Point defects in crystals that contain carbon with their computed gap between filled and empty levels and defect formation energy

For 9 point defects in crystals that contain carbon, the table gives the gap between filled and empty levels and defect formation energy. These are calculated values, obtained with r2SCAN in GPAW.

```
crystal	crystal structure	defect	gap between filled and empty levels (eV)	defect formation energy (eV)
Si2PbC3	P3m1	C vacancy (site 4 of 6), cell of 35 atoms	0.000	4.181
C	P6_3/mmc	C vacancy, cell of 71 atoms	0.000	6.392
Si2C3	I-4m2	He interstitial, cell of 51 atoms	1.850	3.403
Si5GeC6	P3m1	Si vacancy (site 3 of 5), cell of 47 atoms	0.499	7.293
HfSiC2	R3m	Si-on-Hf antisite, cell of 28 atoms	1.621	0.321
Si7Ge2C3	Cm	Ge-on-C antisite (site 1 of 3), cell of 36 atoms	0.000	-0.958
Si7SnC8	Pm	Si vacancy (site 5 of 7), cell of 31 atoms	0.516	6.651
SiGe2C3	Cm	Si-on-C antisite (site 3 of 3), cell of 36 atoms	0.358	0.911
TiSiC2	P3m1	C-on-Si antisite (site 1 of 2), cell of 32 atoms	1.170	4.964
```

The defect formation energy spans a range from -0.958 eV for the Ge-on-C antisite in Si7Ge2C3 up to 7.293 eV for the Si vacancy in Si5GeC6, which mark the lowest and highest values in the set. Within this table, the defect formation energy and the gap between filled and empty levels look unrelated. All defects here carry no charge. Their energies refer to atoms exchanged with the pure elements.